The table below lists the minimum direct gap, volume per atom and minimum optical phonon frequency of 13 crystals that contain indium, all calculated with r2SCAN+D3(BJ) in GPAW.

| crystal | structure | minimum direct gap (eV) | volume per atom (Å³) | min. optical phonon at Γ (cm⁻¹) |
|---|---|---|---|---|
| GaInS2 | P-6m2 | 1.5 | 23.853 | 19.9 |
| LiInS2 | I-42d | 2.7 | 22.395 | 86.1 |
| LaInTe3 | P3m1 | 0.7 | 38.094 | 24.4 |
| In2SeS | P-3m1 | 1.1 | 27.910 | 19.4 |
| InSe | P-6m2 | 0.8 | 29.311 | 19.8 |
| GaInSe2 | R3m | 0.9 | 26.766 | 49.2 |
| In2SeS | R3m | 1.0 | 27.728 | 44.2 |
| InAs | wurtzite | 0.2 | 27.939 | 39.7 |
| InP | wurtzite | 1.2 | 25.313 | 53.6 |
| InS | P6_3/mmc | 1.3 | 26.265 | 22.2 |
| LiInS2 | P3m1 | 1.1 | 22.387 | 58.6 |
| AlGaInP3 | P3m1 | 1.6 | 21.911 | 60.4 |
| GaIn3Te4 | P3m1 | 0.6 | 34.298 | 16.6 |

Crystals with a higher minimum optical phonon frequency tend to have a smaller volume per atom, although the trend is not strict. Not every pair follows this pattern. Compare LaInTe3 and In2SeS (P-3m1): LaInTe3 has the higher minimum optical phonon frequency, 24.4 cm⁻¹ to 19.4 cm⁻¹, and still its volume per atom, 38.094 Å³, is larger than the 27.910 Å³ of In2SeS (P-3m1). At one end of the range is LiInS2 (I-42d), whose minimum optical phonon frequency is highest in the table at 86.1 cm⁻¹, and at the other end is GaIn3Te4, whose minimum optical phonon frequency is lowest, at 16.6 cm⁻¹.